**Calculated outward shift of the neighbours and maximum shift of a host atom of point defects in crystals that contain manganese**

The following table reports calculated outward shift of the neighbours and maximum shift of a host atom for 7 point defects in crystals that contain manganese. The calculations were made with SevenNet-0, and SevenNet was used throughout.

```
crystal          crystal structure                                      defect  mean outward shift of neighbours (Å)  max. shift of a host atom (Å)
MnIn2FeO6                    P-6m2                In vacancy, cell of 29 atoms                                 0.319                           0.33
V2MnFeO7                        C2   O vacancy (site 4 of 4), cell of 32 atoms                                 0.282                           0.70
MnGa4                        Im-3m         Ga-on-Mn antisite, cell of 30 atoms                                 0.091                           0.10
Ba3Mn2O8                      R-3m  Ba vacancy (6-fold site), cell of 25 atoms                                 0.091                           0.12
MnSnO3                         R-3                 O vacancy, cell of 39 atoms                                 0.043                           0.25
Li4Nb3Mn3Te2O16                 Cm  O vacancy (site 2 of 12), cell of 27 atoms                                 0.027                           0.41
Na2Mn2SbAs                    P4mm                Sb vacancy, cell of 23 atoms                                -0.070                           0.13
```

Of the crystals in the table, the O vacancy in V2MnFeO7 has the largest maximum shift of a host atom, at 0.70 Å, and the Ga-on-Mn antisite in MnGa4 the smallest, at 0.10 Å. The maximum shift of a host atom and the outward shift of the neighbours do not appear to be related in any systematic way here.